Crystals of space group P4/mmm that contain silver: maximum zone-centre phonon frequency without LO shift, minimum optical phonon frequency, density and elastic constant C13

This table records the maximum zone-centre phonon frequency without LO shift, minimum optical phonon frequency, density and elastic constant C13 obtained for 14 crystals of space group P4/mmm that contain silver. All values were calculated with PET-MAD-S 1.6 in UPET.

| crystal | max. phonon at Γ, no LO shift (cm⁻¹) | min. optical phonon at Γ (cm⁻¹) | density (g/cm³) | C13 (GPa) |
|---|---|---|---|---|
| TiAgRu2 | 245 | 114 | 9.880 | 140 |
| TiAl2Ag | 280 | 105 | 5.393 | 77 |
| AgIr2W | 191 | 94 | 18.240 | 155 |
| LiCdAg2 | 338 | 89 | 8.122 | 57 |
| NaAgF2 | 289 | 81 | 4.990 | 40 |
| CaAg2IN | 407 | 67 | 6.451 | 39 |
| NaAgCl2 | 196 | 55 | 3.840 | 25 |
| Cs2ScAgCl6 | 360 | 37 | 3.536 | 10 |
| Cs2YAgCl6 | 292 | 29 | 3.505 | 7 |
| LiLa2MgAg4 | 223 | −47 | 6.544 | 49 |
| Ag2BrF | 205 | −61 | 6.581 | 35 |
| Cs2AgAsBr6 | 168 | −79 | 4.661 | 12 |
| CuAgCl2 | 230 | −106 | 5.263 | 46 |
| CsAgF2 | 290 | −182 | 5.453 | 23 |

As a tendency, the elastic constant C13 was higher for crystals with a higher density. Ag2BrF was an exception when compared with TiAl2Ag. Its density was higher, 6.581 g/cm³ against 5.393 g/cm³, and yet its elastic constant C13 was lower, 35 GPa against 77 GPa. The mean elastic constant C13 was 13 GPa for the 4 crystals that contain caesium, and 66 GPa for the rest. In the phonon table, negative frequencies were used to denote imaginary frequencies. An imaginary frequency indicated that the structure was not stable in the form that was calculated.